# Table of band gaps for crystals that contain silicon

The table lists the band gaps of 9 crystals that contain silicon, calculated with mBJ in VASP. Relaxation of the structures was done separately, with r2SCAN. Unlike the other columns, the mean atomic mass comes from the formula alone.

<table>
<tr><th>crystal</th><th>mean atomic mass (u)</th><th>band gap (eV)</th></tr>
<tr><td>SiSn (wurtzite)</td><td>73.40</td><td>0.72</td></tr>
<tr><td>K3AuSi3Ge (Pmn2_1)</td><td>58.89</td><td>1.21</td></tr>
<tr><td>TiSi3O8 (Pmmm)</td><td>21.68</td><td>2.13</td></tr>
<tr><td>LuTiSi2O7 (C2/c)</td><td>35.55</td><td>2.19</td></tr>
<tr><td>Zr3Si3N8 (C2)</td><td>33.57</td><td>2.27</td></tr>
<tr><td>ZrSi3O8 (Immm)</td><td>25.29</td><td>4.63</td></tr>
<tr><td>LuScSi2O7 (C2)</td><td>35.28</td><td>5.96</td></tr>
<tr><td>LuScSiGeO7 (P1)</td><td>39.33</td><td>6.03</td></tr>
<tr><td>LuYSiGeO7 (P1)</td><td>43.33</td><td>6.74</td></tr>
</table>

At 6.74 eV, the band gap of LuYSiGeO7 is the largest in the table. At 0.72 eV, that of SiSn is the smallest. The mean atomic mass does not follow the band gap in any clear way here. Averaged over the 6 crystals that contain oxygen, the band gap is 4.61 eV, against 1.40 eV for the others.